# Table of band gap, effective hole mass and effective electron mass for crystals of three elements

The 8 crystals of three elements in this table are compared by band gap, effective hole mass and effective electron mass. The calculations used PBE and were run in GPAW 26.7.0 with local orbitals. The crystal structures were relaxed beforehand with PBEsol. The mean atomic mass is obtained from the formula alone and is not an outcome of the calculations. Band gaps calculated with PBE are usually smaller than measured ones.

```
crystal	band gap (eV)	hole mass (mₑ)	electron mass (mₑ)	mean atomic mass (u)
Zn4TeSe3 (Cm)	0.96	0.258	0.10	78.3
ZrGeO4 (Cmmm)	1.21	1.513	0.38	38.0
Si3CO8 (Cmmm)	1.98	1.374	0.52	18.7
SiSn3C4 (P-43m)	1.68	0.488	0.56	54.0
AgPN2 (I-42d)	2.06	1.253	0.62	41.7
GeSn3F8 (C2)	3.28	1.914	0.71	48.4
Si3SnO8 (C2)	3.58	3.769	0.83	27.6
Ge3SnF8 (C2)	3.66	1.851	0.87	40.7
```

There is a general tendency for the effective electron mass to be larger where the band gap is larger. Si3CO8 and SiSn3C4 run against this tendency. Although the band gap of Si3CO8 is larger, 1.98 eV as against 1.68 eV, its effective electron mass (0.52 mₑ) is smaller than that of SiSn3C4 (0.56 mₑ). Ge3SnF8 has the largest effective electron mass in the table (0.87 mₑ). The smallest effective electron mass is found for Zn4TeSe3 (0.10 mₑ).